Computed electron affinity and ionisation energy for films that contain indium

We calculated the electron affinity and ionisation energy of 8 films that contain indium with r2SCAN in the unnamed code, and the results are listed below.

```
crystal          crystal structure    film  electron affinity (eV)  ionisation energy (eV)
Y2ScInN4(100)                I-4m2  12.0 Å                     2.2                     3.7
In2WO6(001)               P4_2/mnm   9.6 Å                     3.1                     5.2
Al3InN4(11-20)                P3m1   8.0 Å                     3.7                     5.4
GaInSb2(11-20)                 R3m   4.5 Å                     3.8                     5.1
GaIn2P3(11-20)                P3m1   8.1 Å                     3.9                     5.5
InGaZnO4(11-20)                R3m   8.4 Å                     4.3                     6.2
In3P2N(11-20)                 P3m1   7.9 Å                     4.5                     5.4
TaInSe2S2(001)              P2_1/c   6.3 Å                     5.0                     6.0
```

No crystal here goes above the electron affinity of TaInSe2S2(001), which is 5.0 eV, or below that of Y2ScInN4(100), which is 2.2 eV. A larger electron affinity mostly goes with a higher ionisation energy here, although the trend is not strict. In3P2N(11-20) goes against this: its electron affinity is larger than that of GaIn2P3(11-20) (4.5 eV against 3.9 eV), yet its ionisation energy is lower (5.4 eV against 5.5 eV).